The following table gives the band gaps of 9 crystals of space group P-4m2 that contain arsenic. The values are results of PBEsol calculations carried out in FLEUR MaX-R8.1. No relaxation was performed at this stage. The structures had already been relaxed with r2SCAN. The column of mean atomic mass derives from the formula alone, not from the calculations.

| crystal | mean atomic mass (u) | band gap (eV) |
|---|---|---|
| Al3CuAs2S2 | 45 | 1.13 |
| GaAlAs2 | 62 | 1.00 |
| Al3CuAs2Se2 | 57 | 0.91 |
| B2SbAs | 55 | 0.75 |
| V2Fe2BiAs | 83 | 0.21 |
| In2BiAs | 128 | 0.00 |
| YGaAs2 | 77 | 0.00 |
| GaInAs2 | 84 | 0.00 |
| In2SbAs | 107 | 0.00 |

A mean band gap of 1.01 eV is found for the 3 crystals that contain aluminium, and of 0.16 eV for the rest. The mean atomic mass and the band gap broadly run against each other: crystals whose mean atomic mass is higher mostly have a smaller band gap. An exception is GaAlAs2: its mean atomic mass is higher than that of B2SbAs (62 u against 55 u), yet its band gap is larger (1.00 eV against 0.75 eV).